Computed defect formation energy and outward shift of the neighbours for a set of silicon vacancies

The 13 silicon vacancies considered here were each calculated with MACE-MPA-0+D3(BJ), using MACE, and their defect formation energy and outward shift of the neighbours are collected in the table.

| crystal | crystal structure | defect | defect formation energy (eV) | mean outward shift of neighbours (Å) |
|---|---|---|---|---|
| ZnSiO3 | R32 | Si vacancy, cell of 39 atoms | 10.99 | 0.22 |
| HfSi2SnO8 | I-4m2 | Si vacancy (site 1 of 2), cell of 35 atoms | 14.76 | -0.02 |
| Si5SnC6 | P3m1 | Si vacancy (site 1 of 5), cell of 47 atoms | 5.96 | 0.13 |
| YTaSi2O8 | I-4m2 | Si vacancy (site 1 of 2), cell of 35 atoms | 11.69 | -0.24 |
| In2Si2O7 | C2/m | Si vacancy, cell of 32 atoms | 14.90 | -0.05 |
| Si4SnC5 | P3m1 | Si vacancy (site 2 of 4), cell of 29 atoms | 5.75 | 0.28 |
| HfSiO4 | Cmmm | Si vacancy, cell of 23 atoms | 12.59 | 0.29 |
| Ti2Pt2SiGe | R3m | Si vacancy, cell of 23 atoms | 3.58 | 0.03 |
| SiC | P3m1 | Si vacancy (site 2 of 5), cell of 39 atoms | 6.41 | 0.14 |
| Si5GeN8 | Pm | Si vacancy (site 5 of 5), cell of 27 atoms | 11.90 | 0.05 |
| HfPtSi | half-Heusler | Si vacancy, cell of 23 atoms | 3.36 | 0.04 |
| SiGeO4 | Cmmm | Si vacancy, cell of 23 atoms | 13.95 | 0.10 |
| Si3H | – | Si vacancy (site 2 of 3), sheet, cell of 31 atoms | 2.09 | -0.57 |

The data do not indicate a systematic dependence of the outward shift of the neighbours on the defect formation energy. The outward shift of the neighbours ranges from -0.57 Å for the Si vacancy in Si3H to 0.29 Å for the Si vacancy in HfSiO4. Only neutral defects are considered, and the energies refer to exchange of atoms with the pure elements.